## Values of density of states near the Fermi level, density and mean nearest-neighbour distance across crystals of two elements

The table lists the density of states near the Fermi level, density and mean nearest-neighbour distance of 10 crystals of two elements, calculated with PBEsol in the unnamed plane-wave code.

| crystal | structure | DOS within 0.2 eV of the Fermi level (states/eV per atom) | density (g/cm³) | mean nearest-neighbour distance (Å) |
|---|---|---|---|---|
| SiC | WC type | 0.28 | 3.7 | 2.08 |
| Al2Ni | P-62m | 0.37 | 4.7 | 2.48 |
| Al5Fe3 | P4/mmm | 0.65 | 5.1 | 2.44 |
| GaSe | I4/mmm | 0.22 | 6.2 | 2.49 |
| Ni2Si | antifluorite | 0.68 | 6.7 | 2.27 |
| Zr3Ag | I4/mmm | 1.12 | 7.7 | 3.01 |
| In3Ag | Immm | 0.38 | 7.8 | 2.92 |
| Ni2Rh7 | P-31m | 1.67 | 12.0 | 2.60 |
| BaAu5 | P6/mmm | 0.43 | 14.5 | 2.89 |
| Al3Ir5 | Cmmm | 0.77 | 15.7 | 2.59 |

Zr3Ag has the largest mean nearest-neighbour distance in the table at 3.01 Å, while SiC has the smallest at 2.08 Å. Crystals with a higher density tend to have a larger mean nearest-neighbour distance as well. Compared with Zr3Ag, Al3Ir5 has a higher density, 15.7 g/cm³ against 7.7 g/cm³, and nevertheless a smaller mean nearest-neighbour distance, 2.59 Å against 3.01 Å.